**Calculated band gap and effective hole mass of crystals that contain arsenic**

Below are 18 crystals that contain arsenic with their band gap and effective hole mass, calculated with PBE using PySCF 2.15.1. The geometries used here had been relaxed with PBEsol first. The mean atomic mass is set by the formula alone, not by the calculations.

```json
[
  {"crystal": "Li3As", "structure": "Fm-3m", "band gap (eV)": 1.191, "hole mass (mₑ)": 0.339, "mean atomic mass (u)": 23.9},
  {"crystal": "Al5AsP4", "structure": "I-4", "band gap (eV)": 1.604, "hole mass (mₑ)": 0.333, "mean atomic mass (u)": 33.4},
  {"crystal": "Al4AsP3", "structure": "Amm2", "band gap (eV)": 1.399, "hole mass (mₑ)": 0.311, "mean atomic mass (u)": 34.5},
  {"crystal": "Al4AsP3", "structure": "P-43m", "band gap (eV)": 1.353, "hole mass (mₑ)": 0.320, "mean atomic mass (u)": 34.5},
  {"crystal": "Al2AsP", "structure": "P3m1", "band gap (eV)": 1.777, "hole mass (mₑ)": 0.334, "mean atomic mass (u)": 40.0},
  {"crystal": "Al3As2P", "structure": "Cm", "band gap (eV)": 1.532, "hole mass (mₑ)": 0.275, "mean atomic mass (u)": 43.6},
  {"crystal": "Al3As2P", "structure": "Cc", "band gap (eV)": 1.583, "hole mass (mₑ)": 0.280, "mean atomic mass (u)": 43.6},
  {"crystal": "Al4As3P", "structure": "P-43m", "band gap (eV)": 1.499, "hole mass (mₑ)": 0.265, "mean atomic mass (u)": 45.5},
  {"crystal": "Al6As5P", "structure": "P3m1", "band gap (eV)": 1.522, "hole mass (mₑ)": 0.268, "mean atomic mass (u)": 47.3},
  {"crystal": "Al8As7P", "structure": "Pmm2", "band gap (eV)": 1.550, "hole mass (mₑ)": 0.252, "mean atomic mass (u)": 48.2},
  {"crystal": "Al3InAs2P2", "structure": "Pmm2", "band gap (eV)": 1.251, "hole mass (mₑ)": 0.256, "mean atomic mass (u)": 50.9},
  {"crystal": "Al6SbAs5", "structure": "P31m", "band gap (eV)": 1.387, "hole mass (mₑ)": 0.274, "mean atomic mass (u)": 54.9},
  {"crystal": "Al6Sb3AsP2", "structure": "Cm", "band gap (eV)": 0.410, "hole mass (mₑ)": 0.223, "mean atomic mass (u)": 55.3},
  {"crystal": "Al6Sb3As2P", "structure": "Cm", "band gap (eV)": 0.436, "hole mass (mₑ)": 0.214, "mean atomic mass (u)": 59.0},
  {"crystal": "Al2SbAs", "structure": "P-4m2", "band gap (eV)": 0.831, "hole mass (mₑ)": 0.198, "mean atomic mass (u)": 62.7},
  {"crystal": "Al2SbAs", "structure": "Pmn2_1", "band gap (eV)": 0.914, "hole mass (mₑ)": 0.336, "mean atomic mass (u)": 62.7},
  {"crystal": "GaInAsP", "structure": "Pmm2", "band gap (eV)": 0.300, "hole mass (mₑ)": 0.069, "mean atomic mass (u)": 72.6},
  {"crystal": "AlIn2As3", "structure": "C222", "band gap (eV)": 0.398, "hole mass (mₑ)": 0.078, "mean atomic mass (u)": 80.2}
]
```

The largest effective hole mass belongs to Li3As (0.339 mₑ), the smallest effective hole mass to GaInAsP (0.069 mₑ). On the whole, the effective hole mass drops as the mean atomic mass rises, though not in every case. Al2SbAs (Pmn2_1) and Al4As3P are an exception. Al2SbAs (Pmn2_1) has a higher mean atomic mass than Al4As3P (62.7 u and 45.5 u), but a larger effective hole mass (0.336 mₑ and 0.265 mₑ). In the table, 3 crystals contain indium. Their mean effective hole mass is 0.134 mₑ, compared with 0.281 mₑ for the rest.

Band gaps calculated with PBE are usually smaller than measured ones.